# A table of crystals of space group P4_2/mnm with their volume per atom, density and maximum atomic spin moment

We start from a table of 8 crystals of space group P4_2/mnm. The columns give the volume per atom, density and maximum atomic spin moment, which were obtained from PBEsol calculations run in GPAW. Unlike the other columns, the mean atomic mass was not calculated with the method above but worked out from the formula.

```
crystal  volume per atom (Å³)  mean atomic mass (u)  density (g/cm³)  max. spin moment of an atom (μB)
CoP2O6                  8.216                    24             4.87                              2.50
VCr2O6                  9.502                    28             4.87                              2.12
Nb2CoO6                11.159                    38             5.63                              2.49
CoSb2O6                11.258                    44             6.53                              2.56
CuF2                   11.323                    34             4.96                              0.74
CoF2                   11.421                    32             4.70                              2.56
MnF2                   13.224                    31             3.89                              4.48
Tl3Co                  22.249                   168            12.54                              0.89
```

As a rule, density and mean atomic mass move together in this table. A higher density tends to come with a higher mean atomic mass, though not in every case. A departure from this is found for CoP2O6 and MnF2. Although the density of CoP2O6 is higher (4.87 g/cm³ versus 3.89 g/cm³), its mean atomic mass is lower (24 u versus 31 u). The reason MnF2 is less dense than CoP2O6, despite its heavier atoms, is the volume per atom, 13.224 Å³ for MnF2 against 8.216 Å³ for CoP2O6.